A table of formation energy, volume per atom and density for crystals that contain tellurium

We calculated the formation energy, volume per atom and density of 19 crystals that contain tellurium with rev-vdW-DF2, using VASP 6.6.1. The results are shown in the table below. The mean atomic mass is not a result of the calculations. It follows directly from the chemical formula.

<table>
<tr><th>crystal</th><th>structure</th><th>mean atomic mass (u)</th><th>formation energy (eV/atom)</th><th>volume per atom (Å³)</th><th>density (g/cm³)</th></tr>
<tr><td>Ti4Te3SeC2</td><td>Amm2</td><td>67.7</td><td>-0.537</td><td>21.8</td><td>5.2</td></tr>
<tr><td>CrCuTe2</td><td>P-4m2</td><td>92.7</td><td>0.013</td><td>24.4</td><td>6.3</td></tr>
<tr><td>Sb2TeSeS</td><td>C2/m</td><td>96.4</td><td>-0.267</td><td>28.0</td><td>5.7</td></tr>
<tr><td>Zn4SnTe4Se</td><td>R3m</td><td>97.0</td><td>-0.250</td><td>24.2</td><td>6.6</td></tr>
<tr><td>Mo4Te5SeS2</td><td>P3m1</td><td>97.1</td><td>-0.453</td><td>22.7</td><td>7.1</td></tr>
<tr><td>FeTe2</td><td>CdI2 type</td><td>103.7</td><td>-0.086</td><td>22.8</td><td>7.5</td></tr>
<tr><td>VMoTe4</td><td>Pmma</td><td>109.5</td><td>-0.258</td><td>24.8</td><td>7.3</td></tr>
<tr><td>TiPdTe4</td><td>P-3m1</td><td>110.8</td><td>-0.482</td><td>26.2</td><td>7.0</td></tr>
<tr><td>Sn4Te3S</td><td>Cmc2_1</td><td>111.2</td><td>-0.339</td><td>30.6</td><td>6.0</td></tr>
<tr><td>GaBiTeSe2</td><td>Cm</td><td>112.8</td><td>-0.342</td><td>30.1</td><td>6.2</td></tr>
<tr><td>HfNbTe2Se2</td><td>P2/m</td><td>114.1</td><td>-0.806</td><td>25.6</td><td>7.4</td></tr>
<tr><td>WTeS</td><td>P6_3mc</td><td>114.5</td><td>-0.450</td><td>21.2</td><td>9.0</td></tr>
<tr><td>TaMoTe2Se2</td><td>P3m1</td><td>115.0</td><td>-0.488</td><td>23.7</td><td>8.0</td></tr>
<tr><td>InGeSbTe4</td><td>R3m</td><td>117.1</td><td>-0.159</td><td>30.0</td><td>6.5</td></tr>
<tr><td>WSn3Te7S</td><td>Pm</td><td>122.1</td><td>-0.097</td><td>29.6</td><td>6.9</td></tr>
<tr><td>HfWMo2Te7Se</td><td>Pm</td><td>127.2</td><td>-0.345</td><td>25.7</td><td>8.2</td></tr>
<tr><td>ReWTe3S</td><td>P3m1</td><td>130.8</td><td>-0.039</td><td>23.5</td><td>9.3</td></tr>
<tr><td>WMoTe4</td><td>C2/m</td><td>131.7</td><td>-0.156</td><td>25.4</td><td>8.6</td></tr>
<tr><td>ReWMo2Te8</td><td>Pmm2</td><td>131.9</td><td>-0.097</td><td>25.4</td><td>8.6</td></tr>
</table>

The density and the mean atomic mass tend to go together here. In most cases, a crystal whose density is higher also has a mean atomic mass that is higher, although there can be exceptions. One exception is given by FeTe2 and InGeSbTe4, with values of density of 7.5 g/cm³ and 6.5 g/cm³ and values of mean atomic mass of 103.7 u and 117.1 u. Here the crystal with the higher density, FeTe2, has the lower mean atomic mass. Let us look at the reason InGeSbTe4 is less dense than FeTe2. Its atoms are heavier on average, which on its own would raise the density. However, they also take up more room (30.0 Å³ against 22.8 Å³ per atom), and because density is mean atomic mass over volume per atom, the larger volume outweighs the extra mass. Likewise, Mo4Te5SeS2 and GaBiTeSe2 do not fit the tendency. The density of Mo4Te5SeS2 (7.1 g/cm³) is higher than that of GaBiTeSe2 (6.2 g/cm³), while the mean atomic mass of Mo4Te5SeS2 (97.1 u) is lower than the mean atomic mass of GaBiTeSe2 (112.8 u). The atoms of GaBiTeSe2 each take up 30.1 Å³, compared with 22.7 Å³ for Mo4Te5SeS2. This is why GaBiTeSe2 is the less dense crystal even though its atoms are heavier. Density equals the mean atomic mass divided by the volume per atom, and here the larger volume wins.